### Calculated band gaps for crystals of space group P6_3mc

This page collects the band gaps of 17 crystals of space group P6_3mc, as calculated with PBE in FLEUR. The mean atomic mass was worked out from the formula of each crystal, not from the calculations.

| crystal | band gap (eV) | mean atomic mass (u) |
|---|---|---|
| Si2GeC3 | 1.93 | 27.47 |
| K6CdTe4 | 1.66 | 77.95 |
| MgCd2S3 | 1.59 | 57.55 |
| K6HgTe4 | 1.32 | 85.96 |
| GeSnC2 | 1.21 | 53.84 |
| TaGaC2 | 0.62 | 68.67 |
| NaSnP | 0.57 | 57.56 |
| Zn3Te2Se | 0.54 | 88.39 |
| VGaC2 | 0.44 | 36.17 |
| SiGe | 0.27 | 50.36 |
| Cd3Te2Se | 0.26 | 111.90 |
| TaCrAlC | 0.00 | 67.98 |
| ZrC | 0.00 | 51.62 |
| WSiC2 | 0.00 | 58.99 |
| WC | 0.00 | 97.93 |
| NbSiC2 | 0.00 | 36.25 |
| MoN | 0.00 | 54.98 |

There is no clear trend linking the band gap to the mean atomic mass in this set. Of the crystals in the table, 3 contain cadmium. Their mean band gap is 1.17 eV, while that of the others is 0.49 eV. PBE tends to give band gaps that are smaller than those measured.